The table below lists 12 films with (11-20) faces with their band gap, mean nearest-neighbour distance, electron affinity and ionisation energy. All values were calculated with PBE in VASP.

| crystal | crystal structure | film | band gap (eV) | mean nearest-neighbour distance (Å) | electron affinity (eV) | ionisation energy (eV) |
|---|---|---|---|---|---|---|
| ScAl2InN4(11-20) | R-3m | 6.2 Å | 0.2 | 1.9562 | 4.37 | 4.5 |
| GaInAsN(11-20) | P3m1 | 5.6 Å | 0.2 | 2.1716 | 4.56 | 4.8 |
| Sb(11-20) | R-3m | 6.6 Å | 0.3 | 2.8058 | 4.38 | 4.7 |
| ScInN2(11-20) | R-3m | 9.9 Å | 0.4 | 2.1714 | 3.86 | 4.2 |
| MnCdSe2(11-20) | R3m | 4.3 Å | 0.7 | 2.5086 | 4.18 | 4.9 |
| CdSnTe3(11-20) | R3m | 8.8 Å | 0.8 | 2.8685 | 4.03 | 4.8 |
| HfSiC2(11-20) | R3m | 9.9 Å | 0.8 | 1.9371 | 2.96 | 3.7 |
| AlGaIn2Sb4(11-20) | R3m | 9.1 Å | 0.8 | 2.7477 | 3.88 | 4.6 |
| Al5B5Sb2N8(11-20) | – | 7 Å, Sb at the surface | 1.1 | 1.6871 | 3.86 | 4.9 |
| Al2SbAs(11-20) | P3m1 | 8.4 Å | 1.3 | 2.5109 | 3.80 | 5.1 |
| YCuTeO(11-20) | P3m1 | 6.0 Å | 1.4 | 2.2363 | 2.75 | 4.2 |
| Mg2ZnCdS4(11-20) | P3m1 | 8.1 Å | 2.6 | 2.3834 | 3.69 | 6.3 |

Averaged over the 4 crystals that contain indium, the band gap is 0.4 eV, compared with 1.1 eV for the rest. Crystals with a larger band gap tend to have a smaller electron affinity, though not in every case. The tendency does not hold for CdSnTe3(11-20) and ScInN2(11-20). The band gap of CdSnTe3(11-20) is 0.8 eV and that of ScInN2(11-20) is 0.4 eV, but the electron affinity of CdSnTe3(11-20) (4.03 eV) is larger than that of ScInN2(11-20) (3.86 eV).